**Summary of effective electron mass and minimum direct gap for crystals of three elements**

Below are the effective electron mass and minimum direct gap of 17 crystals of three elements, as calculated using SCAN in GPAW 26.7.0. The geometries used here are those obtained from an earlier relaxation with PBEsol. Unlike the other columns, the mean atomic mass is fixed by the formula and not calculated.

| crystal | structure | electron mass (mₑ) | mean atomic mass (u) | minimum direct gap (eV) |
|---|---|---|---|---|
| LaLuO3 | P3m1 | 1.10 | 72.4 | 4.87 |
| Ga3AlAs4 | I-42m | 0.06 | 67.0 | 1.10 |
| Ga2HgS4 | I-4 | 0.21 | 66.9 | 2.09 |
| Al2SbAs | P-4m2 | 0.17 | 62.7 | 0.99 |
| Y2InN3 | P-3m1 | 0.44 | 55.8 | 2.38 |
| In2BP3 | I-4m2 | 0.32 | 55.6 | 0.58 |
| Zr3Hf2O10 | C2/m | 0.92 | 52.7 | 4.24 |
| ScInN2 | Pm | 0.38 | 46.9 | 2.05 |
| ScInN2 | P4/mmm | 0.14 | 46.9 | 1.36 |
| Al3As2P | P3m1 | 0.32 | 43.6 | 2.56 |
| Sc2InN3 | P-3m1 | 0.54 | 41.1 | 2.56 |
| NbGaO4 | C2/m | 1.74 | 37.8 | 4.34 |
| SnSiO4 | Cmmm | 0.29 | 35.1 | 2.86 |
| InB3P4 | I-42m | 0.30 | 33.9 | 0.83 |
| ZnSiN2 | R3m | 0.25 | 30.4 | 1.08 |
| TiSiO4 | Cmmm | 0.90 | 23.3 | 1.55 |
| MgAl2C2 | P-3m1 | 0.36 | 20.5 | 3.39 |

On the whole, crystals with a larger effective electron mass also have a larger minimum direct gap. TiSiO4 and SnSiO4 are an exception: the effective electron mass of TiSiO4 is larger (0.90 mₑ against 0.29 mₑ), but its minimum direct gap of 1.55 eV is smaller than that of SnSiO4 (2.86 eV). At the top of the range for effective electron mass is NbGaO4, with 1.74 mₑ. At the bottom is Ga3AlAs4, with 0.06 mₑ. For the 5 entries that contain oxygen, the mean effective electron mass is 0.99 mₑ. The remaining entries have a mean of 0.29 mₑ.